Table of net spin moments per atom for crystals that contain hafnium

For 12 crystals that contain hafnium, net spin moments per atom were computed using HSE06 in the unnamed plane-wave code, and the results are collected below. Before these calculations, all structures had been relaxed using PBE. Mean atomic mass follows from the chemical formula alone and is given for comparison.

```
crystal    structure  mean atomic mass (u)  net moment per atom (μB)
HfRuPb2O6     P4/mmm                 79.00                      0.20
Hf11VO24        Pmm2                 66.62                      0.03
La2HfCoO6      Fm-3m                 61.12                      0.30
ZrHfCrN3        I4mm                 60.62                      0.52
HfTi2PbO6        R32                 57.74                      0.20
HfFeO3           R-3                 56.47                      0.80
HfTiWO6         Imm2                 56.24                      0.22
HfCo2WO8        Amm2                 50.68                      0.67
HfVO4         I4_1md                 48.90                      0.17
HfTi2VS8        Pmmm                 48.47                      0.08
SrHfTi2O6        R32                 45.78                      0.20
Zr2HfVO8        Pmm2                 44.99                      0.08
```

Of all entries, HfFeO3 has the largest net spin moment per atom (0.80 μB) and Hf11VO24 the smallest (0.03 μB). The mean atomic mass and the net spin moment per atom do not follow each other in any clear way here. The mean atomic mass hardly separates HfFeO3 (56.47 u) from HfTiWO6 (56.24 u), yet the net spin moment per atom does: 0.80 μB against 0.22 μB. Mean net spin moment per atom: 0.09 μB for the 4 crystals that contain vanadium, 0.39 μB for all others.